Lattice parameter b and lattice parameter a across crystals of space group Pnna

Here we have 6 crystals of space group Pnna, and for each one the table lists the lattice parameter b and lattice parameter a, which we calculated with PBEsol in the unnamed plane-wave code.

```
crystal,b (Å),a (Å)
GaCl2,9.46,7.08
AlCl2,9.55,7.25
InCl2,9.86,7.56
NbBiO4,11.66,5.69
NbAsO4,11.70,5.44
NbSbO4,11.82,5.57
```

Among these crystals, InCl2 has the largest lattice parameter a, 7.56 Å, while NbAsO4 has the smallest, 5.44 Å. If you sort by lattice parameter a, the lattice parameter b mostly goes down, so a larger lattice parameter a tends to come with a smaller lattice parameter b. Not every crystal fits, though. InCl2 has a lattice parameter a of 7.56 Å against 7.08 Å for GaCl2, but its lattice parameter b, at 9.86 Å, is larger than the 9.46 Å of GaCl2. For the lattice parameter a, the 3 crystals that contain niobium give a mean of 5.57 Å, and all the others a mean of 7.30 Å.